### Mean nearest-neighbour distance and density of crystals that contain tin

This table holds calculated mean nearest-neighbour distance and density for 12 crystals that contain tin. The method is PBE, the program VASP.

```
crystal,mean nearest-neighbour distance (Å),density (g/cm³)
Cs2Sn2Br3Cl3 (Amm2),2.9640,3.678
Ag3Sn (Pmmn),2.9801,9.454
GeSnO4 (I4_1md),1.9330,6.299
Sn2PbSeS2 (Cmcm),2.8870,6.123
Zn4Si2GeSnN8 (P1),1.8569,5.537
Ni3IrSn4 (R3m),2.6375,9.965
Li5Sn2 (R-3m),2.7850,3.568
In2Ag2Au3Sn2 (Imm2),2.8232,9.907
AuPdSn2 (P-3m1),2.8010,10.178
Ni7Sn4 (P-6m2),2.5199,8.978
Al2SnPbO6 (P-3m1),1.9496,6.307
SrSi2Sn2 (P-3m1),2.8196,4.629
```

Sorting by density leaves the mean nearest-neighbour distance without any clear pattern. The largest mean nearest-neighbour distance in the table belongs to Ag3Sn, 2.9801 Å, the smallest to Zn4Si2GeSnN8, 1.8569 Å.